## The change in volume per atom, maximum atomic spin moment and density of states near the Fermi level of point defects in crystals that contain cobalt

The table below gives the change in volume per atom, maximum atomic spin moment and density of states near the Fermi level of 14 point defects in crystals that contain cobalt. All values come from PBEsol calculations carried out in Quantum ESPRESSO 7.5.

| crystal | crystal structure | defect | change in volume (%) | max. spin moment of an atom (μB) | DOS within 0.4 eV of the Fermi level (states/eV per atom) |
|---|---|---|---|---|---|
| Mn2Co3Au3 | P-4m2 | 8.33% Ni | 0.0 | 3.611 | 0.781 |
| Al2Co3Ir3 | P-6m2 | 16.7% Ni | 0.2 | 1.474 | 1.167 |
| CoRu | P3m1 | 25% Fe | −0.3 | 1.510 | 1.107 |
| Co4Cu3 | P3m1 | 16.7% Ni | −0.8 | 1.714 | 0.832 |
| FeCo2Ni | P4/mmm | 25% Au | 4.1 | 2.660 | 0.885 |
| NbCo2Ni | P4/mmm | 12.5% Zr | 0.8 | 0.489 | 0.753 |
| BeCo | CsCl type | As-doped, cell of 32 atoms | 2.4 | 0.298 | 0.901 |
| YCo5 | P6/mmm | 3.33% Fe | 0.3 | 2.535 | 1.335 |
| CdCoO2 | R-3m | 14.3% Ga | −0.5 | 2.406 | 0.638 |
| Co5Pd | P4/mmm | 10% Cu | 0.7 | 1.813 | 0.993 |
| ZrVCoSi2 | I-4m2 | 25% Ge | 1.5 | 0.865 | 0.849 |
| MnCo2Si | Heusler | Ge-doped, cell of 32 atoms | 0.6 | 2.852 | 0.382 |
| CoNi3B2 | Fmm2 | 25% Fe | 0.2 | 1.689 | 0.769 |
| CoPt | R-3m | 25% Zn | 2.0 | 1.854 | 1.090 |

Knowing the density of states near the Fermi level of a crystal in this table tells little about its maximum atomic spin moment.